**Data on crystals that contain nitrogen: minimum direct gap, density and formation energy**

The table below lists the minimum direct gap, density and formation energy of 14 crystals that contain nitrogen, all calculated with PBEsol in the unnamed code.

```
crystal               minimum direct gap (eV)  density (g/cm³)  formation energy (eV/atom)
YSc4BN6 (P3m1)                           1.74             3.73                     -1.3518
Y2ScAlN4 (Cm)                            1.10             5.15                     -1.5906
Al2InBN4 (P-42m)                         1.98             4.79                     -0.7518
AlIn2B3N6 (P31m)                         1.97             5.37                     -0.2826
YGa2InN4 (P3m1)                          0.78             5.94                     -0.5468
Ga3P2N (Cmc2_1)                          1.65             4.73                     -0.3770
LaTiNO2 (Pmma)                           0.74             6.41                     -2.7744
ZnCd2C3N6 (C2/m)                         2.40             4.68                      0.0394
Lu2Sc2Ga2InN7 (Imm2)                     1.00             8.18                     -1.0917
HfSi4CN8 (Pm)                            1.96             4.59                     -0.7237
YGa3N4 (Cm)                              1.68             5.69                     -0.6909
NaLi2Sc3N3Cl3 (Cm)                       3.52             3.02                     -1.6636
GaAlN2 (Cm)                              2.86             4.74                     -1.0249
Y3Ga2InN6 (P3m1)                         0.93             5.48                     -0.8613
```

The minimum direct gap and the density tend to move in opposite directions: where the minimum direct gap is larger, the density is mostly lower. This is not without exceptions. AlIn2B3N6, whose minimum direct gap of 1.97 eV is larger than that of Ga3P2N (1.65 eV), has a density of 5.37 g/cm³, which is higher than the 4.73 g/cm³ of Ga3P2N.